# Results for surface energy and mean nearest-neighbour distance of films that contain platinum

This table contains 8 films that contain platinum. Their surface energy and mean nearest-neighbour distance were computed in LAMMPS 22 Jul 2025 with MEAM.

| crystal | crystal structure | film | surface energy (J/m²) | mean nearest-neighbour distance (Å) |
|---|---|---|---|---|
| Ni2Pt(100) | I4/mmm | 5.3 Å | 1.7 | 2.4215 |
| Cu3Pt(010) | C2/m | 6.8 Å | 1.7 | 2.5047 |
| AlPt(110) | CsCl type | 15.3 Å | 1.9 | 2.6220 |
| CuPt(100) | C2/m | 6.6 Å | 1.9 | 2.5418 |
| CoPt(101) | P4/mmm | 10.9 Å | 1.9 | 2.5975 |
| NiPt(11-20) | R-3m | 8.1 Å | 2.1 | 2.5326 |
| TiPt(100) | Pmma | 9.3 Å | 2.5 | 2.7652 |
| VPt2(010) | Immm | 5.7 Å | 2.7 | 2.6703 |

A tendency is seen for the mean nearest-neighbour distance to rise with the surface energy: a higher surface energy mostly goes with a larger mean nearest-neighbour distance. One exception is given by NiPt(11-20), whose surface energy (2.1 J/m²) is higher than that of AlPt(110) (1.9 J/m²) while its mean nearest-neighbour distance (2.5326 Å) is smaller than that of AlPt(110) (2.6220 Å).